**Films with (111) faces that contain iron: surface energy and mean nearest-neighbour distance**

We run PET-OMat-S calculations in UPET on 10 films with (111) faces that contain iron and collect their surface energy and mean nearest-neighbour distance in the table below.

| crystal | crystal structure | film | surface energy (J/m²) | mean nearest-neighbour distance (Å) |
|---|---|---|---|---|
| Fe(111) | bcc | 5.6 Å | 2.8 | 2.38 |
| Fe3Ni(111) | Cu3Au type | 6.0 Å | 2.2 | 2.45 |
| FeNi3(111) | Cu3Au type | 8.2 Å | 2.1 | 2.45 |
| Fe3Ge(111) | Cu3Au type | 4.2 Å | 1.6 | 2.47 |
| FeCo3(111) | Cu3Au type | 6.0 Å | 2.2 | 2.48 |
| Fe3Pd(111) | Cu3Au type | 4.3 Å | 1.9 | 2.51 |
| GaFe3(111) | Cu3Au type | 6.3 Å | 1.8 | 2.53 |
| Fe3Pt(111) | Cu3Au type | 6.4 Å | 2.0 | 2.60 |
| FePd3(111) | Cu3Au type | 8.8 Å | 1.4 | 2.65 |
| FePt3(111) | Cu3Au type | 8.9 Å | 1.6 | 2.69 |

The table shows a clear tendency. Crystals whose mean nearest-neighbour distance is larger mostly have a surface energy that is lower. One exception shows up with Fe3Pt(111) and Fe3Ge(111): Fe3Pt(111) has the larger mean nearest-neighbour distance (2.60 Å against 2.47 Å), and still its surface energy is higher, 2.0 J/m² against 1.6 J/m². The mean nearest-neighbour distance runs from 2.38 Å for Fe(111) up to 2.69 Å for FePt3(111).